The table below lists the band gap and density of 10 crystals that contain lithium, all calculated with N12 in VASP 6.6.1.

```json
[
  {"crystal": "Li2O", "structure": "rutile", "band gap (eV)": 3.52, "density (g/cm³)": 1.8},
  {"crystal": "Li2MgGeSe4", "structure": "I-42m", "band gap (eV)": 1.75, "density (g/cm³)": 3.7},
  {"crystal": "LiCu2SbS4", "structure": "I-42m", "band gap (eV)": 0.54, "density (g/cm³)": 4.0},
  {"crystal": "LiGaSe2", "structure": "I-42d", "band gap (eV)": 2.21, "density (g/cm³)": 4.2},
  {"crystal": "LiAlCd2Se4", "structure": "I-42m", "band gap (eV)": 1.72, "density (g/cm³)": 4.7},
  {"crystal": "LiNbO3", "structure": "R3c", "band gap (eV)": 3.66, "density (g/cm³)": 4.7},
  {"crystal": "LiGa2AgSe4", "structure": "I-4", "band gap (eV)": 1.35, "density (g/cm³)": 5.0},
  {"crystal": "Sr2LiRuO6", "structure": "I4/m", "band gap (eV)": 0.00, "density (g/cm³)": 5.4},
  {"crystal": "Li2GaRh", "structure": "F-43m", "band gap (eV)": 0.00, "density (g/cm³)": 6.0},
  {"crystal": "Ba2LiRuO6", "structure": "Fm-3m", "band gap (eV)": 0.00, "density (g/cm³)": 6.2}
]
```

As a general tendency, where the density is higher, the band gap is smaller. Compare LiNbO3 with Li2MgGeSe4. The density of LiNbO3 is higher (4.7 g/cm³ against 3.7 g/cm³), while its band gap is larger (3.66 eV against 1.75 eV).